**Crystals of three elements: minimum direct gaps**

For 11 crystals of three elements, GPAW calculations at the LDA level give the minimum direct gaps shown below. All crystal structures had first been relaxed with PBEsol. The mean atomic mass is not a calculated result. It follows from the formula.

```
crystal              minimum direct gap (eV)  mean atomic mass (u)
Cs2HgCl4 (P2_1)                        2.835                 86.89
Zn3CdSe4 (P-43m)                       0.835                 78.05
CsNaCl2 (Cmcm)                         4.470                 56.70
Cs2SnF6 (P-3m1)                        5.395                 55.39
BiVO4 (I4_1/amd)                       2.434                 53.99
HfSiO4 (I4_1/amd)                      5.671                 45.10
Sc2InN3 (I4/mmm)                       0.461                 41.13
Sc2GaN3 (I4/mmm)                       0.369                 33.61
KBrO3 (P2_1/m)                         4.186                 33.40
TiSiO4 (I4_1md)                        1.488                 23.32
CaHF (half-Heusler)                    4.813                 20.03
```

The minimum direct gap is largest for HfSiO4, at 5.671 eV, and smallest for Sc2GaN3, at 0.369 eV. Here mean atomic mass says little about minimum direct gap. The mean atomic mass of Sc2GaN3 (33.61 u) is close to that of KBrO3 (33.40 u). Their minimum direct gaps, 0.369 eV and 4.186 eV, are not.